## Table of minimum direct gap, ionisation energy and electron affinity for sheets that contain sulfur

The table lists the minimum direct gap, ionisation energy and electron affinity of 6 sheets that contain sulfur, all calculated with MS2 in GPAW. Structural relaxation had been done beforehand with PBE+D3(BJ).

| crystal | form | minimum direct gap (eV) | ionisation energy (eV) | electron affinity (eV) |
|---|---|---|---|---|
| GaS | turned 180°, S over S | 2.867 | 6.3 | 3.84 |
| HfS2 | 2 layers | 2.231 | 6.6 | 5.23 |
| SnS2 | single layer | 2.230 | 7.0 | 5.06 |
| InS | parallel, S over S | 1.919 | 6.4 | 4.51 |
| GaSBr | 2 layers | 1.865 | 6.7 | 4.87 |
| MoS2 | turned 180°, S over S | 1.777 | 5.9 | 4.32 |

Crystals with a larger electron affinity mostly had a higher ionisation energy as well. HfS2 and SnS2 went against this. With an electron affinity of 5.23 eV, HfS2 exceeded SnS2, at 5.06 eV, yet the ionisation energy of HfS2 was 6.6 eV and thus lower than the 7.0 eV of SnS2. No crystal in the table had an electron affinity above that of HfS2, which was 5.23 eV, or below that of GaS, which was 3.84 eV.